# Crystals that contain phosphorus: Poisson's ratio, Debye temperature and elastic constant C12

The following table gives calculated values for the Poisson's ratio, Debye temperature and elastic constant C12 of 9 crystals that contain phosphorus. All values come from PET-MAD-S 1.6+D3(BJ) calculations performed in UPET.

| crystal | structure | Poisson's ratio | elastic Debye temperature (K) | C12 (GPa) |
|---|---|---|---|---|
| AlBPN | P3m1 | 0.21 | 922 | 73 |
| Ga4SbAsP2 | I-4 | 0.24 | 342 | 49 |
| AlGa2P3 | P3m1 | 0.25 | 451 | 49 |
| BaZnPF | P4/nmm | 0.25 | 316 | 27 |
| CaAlPO | P6_3mc | 0.25 | 548 | 56 |
| AgPO3 | Fd-3m | 0.31 | 618 | 175 |
| In4SbAsP2 | P-4m2 | 0.31 | 240 | 30 |
| In3As2P | I-4m2 | 0.32 | 242 | 31 |
| CsK2P | Heusler | 0.32 | 173 | 16 |

- Of all the entries, AlBPN shows the highest Debye temperature (922 K) and CsK2P the lowest (173 K).
- As a rule, those crystals whose elastic constant C12 is higher also have a Debye temperature that is higher.
- Not every pair follows the trend. AgPO3, whose elastic constant C12 is higher than that of AlBPN (175 GPa versus 73 GPa), has a Debye temperature of 618 K, which is lower than the 922 K found for AlBPN.
- A mean Debye temperature of 640 K is found for the 3 entries that contain aluminium, against 322 K for the rest of the table.